Table of volume per atom, density and formation energy, crystals that contain carbon

Calculated values of volume per atom, density and formation energy follow for 12 crystals that contain carbon. Method: revTPSS. Program: VASP 6.6.1. Note on the mass column: it is taken from the formula and was not calculated.

\begin{tabular}{lrrrrr}
\hline
crystal & structure & volume per atom (Å³) & mean atomic mass (u) & density (g/cm³) & formation energy (eV/atom) \\
\hline
TaNbC2 & P4/mmm & 11.1 & 74.47 & 11.15 & -0.7254 \\
HfTiC2 & P4/mmm & 11.3 & 62.59 & 9.19 & -1.0145 \\
Ge8Pb3C & Pm & 24.8 & 101.22 & 6.79 & 0.3668 \\
SnC & zinc blende & 16.2 & 65.36 & 6.69 & 0.6850 \\
Si3PbC4 & P3m1 & 12.1 & 42.44 & 5.82 & 0.2883 \\
Ge8Sn3C & Pm & 23.7 & 79.10 & 5.55 & 0.2238 \\
CdCN2 & R-3m & 13.5 & 38.11 & 4.70 & 0.1122 \\
Si2GeC3 & P3m1 & 10.8 & 27.47 & 4.22 & -0.1400 \\
Mg6SiTe2C & Fm-3m & 21.3 & 44.11 & 3.44 & -0.3282 \\
SiC & P3m1 & 10.3 & 20.05 & 3.22 & -0.3674 \\
SiC & P6\_3mc & 10.3 & 20.05 & 3.22 & -0.3689 \\
SiC & R3m & 10.3 & 20.05 & 3.22 & -0.3688 \\
\hline
\end{tabular}

The formation energy ranges from −1.0145 eV/atom for HfTiC2 to 0.6850 eV/atom for SnC. Sorting by volume per atom roughly sorts by formation energy too. A larger volume per atom mostly means a higher formation energy. An exception: HfTiC2 has a larger volume per atom than SiC (P3m1) (11.3 Å³, 10.3 Å³), but a lower formation energy (−1.0145 eV/atom, −0.3674 eV/atom).